The table below lists the lattice parameter a and density of 7 crystals of space group C2/c that contain sulfur, which I calculated with SevenNet-l3i5 in SevenNet. I have included the mean atomic mass, but it was not calculated in the same sense as the other columns. It comes from the formula alone.

| crystal | mean atomic mass (u) | a (Å) | density (g/cm³) |
|---|---|---|---|
| MgH2SO5 | 15.4 | 6.78 | 2.483 |
| KMnS2 | 39.5 | 7.03 | 2.743 |
| CsGaS2 | 66.7 | 7.82 | 3.341 |
| CsAlS2 | 56.0 | 7.86 | 2.840 |
| YTaS4 | 66.3 | 8.07 | 5.002 |
| GdNbS4 | 63.1 | 8.16 | 4.674 |
| BaS2 | 67.2 | 9.20 | 3.665 |

Where the density is higher, the lattice parameter a is mostly larger as well. Not every pair fits. For YTaS4 and BaS2 the density is 5.002 g/cm³ and 3.665 g/cm³, the lattice parameter an 8.07 Å and 9.20 Å, so YTaS4 has the smaller lattice parameter a in spite of its higher density. At one end of the range in lattice parameter a stands BaS2 with 9.20 Å, at the other MgH2SO5 with 6.78 Å.